Listed in the table are the effective electron mass and band gap of 6 crystals that contain cadmium, computed with r2SCAN using the unnamed code. Keep in mind that a different method, LDA, was used to relax the crystal structures before these calculations were done. The column with the mean atomic mass follows from the formula alone, not from the calculations.

| crystal | mean atomic mass (u) | electron mass (mₑ) | band gap (eV) |
|---|---|---|---|
| Zn3BeCd4Te8 (Pm) | 104.7 | 0.143 | 1.7 |
| ZnCd2Te2Se (Imm2) | 104.1 | 0.108 | 1.3 |
| Be2Cd2HgTe5 (R3m) | 108.1 | 0.125 | 1.1 |
| Mg2CdHg2Te3S2 (Cm) | 100.9 | 0.136 | 0.9 |
| In2CdSiO6 (I4/m) | 46.6 | 0.310 | 0.6 |
| MgCd2Hg2Te3S2 (Cm) | 109.7 | 0.095 | 0.5 |

If you compare the band gap with the effective electron mass crystal by crystal, no clear trend appears.